## Notes on minimum optical phonon frequency, density and volume per atom of crystals of space group I-42m that contain oxygen

The table below lists the minimum optical phonon frequency, density and volume per atom of 11 crystals of space group I-42m that contain oxygen, which I calculated with MACE-MPA-0+D3(BJ) in MACE.

```
crystal	min. optical phonon at Γ (cm⁻¹)	density (g/cm³)	volume per atom (Å³)
BaSrZr2O6	-59.8	5.7	14.6
KYPb2O6	-198.2	7.2	14.6
RbZr2InO6	-133.0	5.8	13.8
NaHf2BiO6	-150.6	8.6	13.2
NaScHf2O6	-239.8	7.0	12.3
KScTi2O6	-220.7	4.2	11.0
BaZrAl2O6	-240.4	5.8	10.9
BaTiAl2O6	-275.7	5.2	10.8
SrZrAl2O6	-237.4	5.3	10.2
CaZrAl2O6	-250.3	4.7	9.9
YScAl2O6	-248.3	4.8	9.7
```

NaHf2BiO6 has the highest density in the table, 8.6 g/cm³, and KScTi2O6 has the lowest density, 4.2 g/cm³. As a rule in this table, a larger volume per atom goes together with a higher density. One pair that does not fit is BaSrZr2O6 (volume per atom 14.6 Å³, density 5.7 g/cm³) and NaScHf2O6 (volume per atom 12.3 Å³, density 7.0 g/cm³). The volume per atom of BaSrZr2O6 is larger, and still its density is lower. Mean atomic mass over volume per atom gives the density. In u and Å³ this needs a factor of 1.6605 to come out in g/cm³. In the table of phonon frequencies, a negative value stands for an imaginary frequency, and that tells me the structure is not stable in this form.